For 8 point defects in crystals that contain oxygen, the maximum atomic spin moment and gap between filled and empty levels were computed at the PBEsol level with CP2K 2026.2. The results are collected in the table. The calculations were performed on structures previously relaxed at the r2SCAN level.

| crystal | crystal structure | defect | max. spin moment of an atom (μB) | gap between filled and empty levels (eV) |
|---|---|---|---|---|
| LiO | P6_3/mmc | Li vacancy (site 2 of 2), cell of 31 atoms | 0.159 | 0.00 |
| ScNbO4 | P2/c | Sn-doped, cell of 48 atoms | 0.230 | 0.00 |
| Y2ZnNiO6 | R-3 | Al-doped, cell of 40 atoms | 0.262 | 0.00 |
| YScO3 | P2_1/m | Y vacancy, cell of 29 atoms | 0.444 | 0.40 |
| K2TaNbO6 | Fm-3m | Nb vacancy, cell of 39 atoms | 0.603 | 0.00 |
| Li2TaSbO6 | R3 | Mo-doped, cell of 40 atoms | 0.765 | 0.00 |
| BaSrO2 | P-6m2 | N-doped, cell of 36 atoms | 0.855 | 0.48 |
| ZrO2 | rutile | N-doped, cell of 24 atoms | 0.872 | 0.72 |

Crystals with a larger gap between filled and empty levels tend to have a larger maximum atomic spin moment as well. This tendency is not followed by the Y vacancy in YScO3 and Mo-doped Li2TaSbO6. Although the Y vacancy in YScO3 has the larger gap between filled and empty levels (0.40 eV against 0.00 eV), its maximum atomic spin moment is smaller (0.444 μB against 0.765 μB).